Calculated maximum zone-centre phonon frequency without LO shift and product of resistivity and mean free path for crystals that contain iridium

The table lists the maximum zone-centre phonon frequency without LO shift and product of resistivity and mean free path of 13 crystals that contain iridium, calculated with PBE in VASP.

| crystal | structure | max. phonon at Γ, no LO shift (cm⁻¹) | resistivity × mean free path (×10⁻¹⁶ Ω m²) |
|---|---|---|---|
| LaIrGe3 | I4mm | 248.8 | 22.3 |
| Al2CoIr | P4/mmm | 432.6 | 19.2 |
| TaIr3 | Cu3Au type | 170.5 | 13.7 |
| PdIrGe | P4/nmm | 270.8 | 10.9 |
| AgIrW2 | Pmm2 | 215.9 | 10.3 |
| AlCoAgIr | F-43m | 259.3 | 9.1 |
| AlCo2Ir | P4/mmm | 310.2 | 8.6 |
| CuIr | WC type | 233.8 | 6.8 |
| ScIr3 | Cu3Au type | 252.7 | 6.2 |
| NiIrRu2 | P3m1 | 262.2 | 6.1 |
| NiCuIr2 | I4/mmm | 246.7 | 5.9 |
| PdIr | P4/mmm | 198.7 | 5.0 |
| Co2Ir | I4/mmm | 265.2 | 4.8 |

No clear trend connects product of resistivity and mean free path with maximum zone-centre phonon frequency without LO shift in this table. LaIrGe3 has the largest product of resistivity and mean free path in the table, 22.3 ×10⁻¹⁶ Ω m², and Co2Ir the smallest product of resistivity and mean free path, 4.8 ×10⁻¹⁶ Ω m².